**Calculated refractive index at 589 nm with excitons and exciton binding energy for crystals of two elements**

This table holds the calculated refractive index at 589 nm with excitons and exciton binding energy of 12 crystals of two elements. The calculations were done in VASP 6.6.1 at the G0W0+BSE level. Before these calculations, all structures were relaxed with r2SCAN+rVV10. Unlike the other columns, the mean atomic mass is simply worked out from the formula.

| crystal | structure | refractive index at 589 nm, with excitons | mean atomic mass (u) | binding energy of the lowest direct exciton (eV) |
|---|---|---|---|---|
| CO2 | Pa-3 | 1.47 | 14.7 | 4.4 |
| GeH4 | C2/c | 2.19 | 15.3 | 0.6 |
| BN | P-6m2 | 2.13 | 12.4 | 0.8 |
| Se2C | Pnma | 2.14 | 56.7 | 1.4 |
| BN | zinc blende | 2.15 | 12.4 | 0.4 |
| Se2C | rutile | 2.13 | 56.7 | 1.5 |
| CO2 | P4_2/mnm | 1.48 | 14.7 | 4.7 |
| Se2C | Pa-3 | 2.07 | 56.7 | 1.8 |
| CS2 | rutile | 1.90 | 25.4 | 2.2 |
| CO2 | Cmce | 1.49 | 14.7 | 4.8 |
| Se2C | Pna2_1 | 2.13 | 56.7 | 1.6 |
| CO2 | rutile | 1.49 | 14.7 | 4.7 |

Crystals with a higher refractive index at 589 nm with excitons mostly have a smaller exciton binding energy. CO2 (Cmce) and CO2 (Pa-3) go against this tendency. With a refractive index at 589 nm with excitons of 1.49, CO2 (Cmce) is above CO2 (Pa-3) (1.47), while the exciton binding energy of CO2 (Cmce), 4.8 eV, is larger than that of CO2 (Pa-3), 4.4 eV. The exciton binding energy is largest for CO2 (Cmce) (4.8 eV) and smallest for BN (zinc blende) (0.4 eV).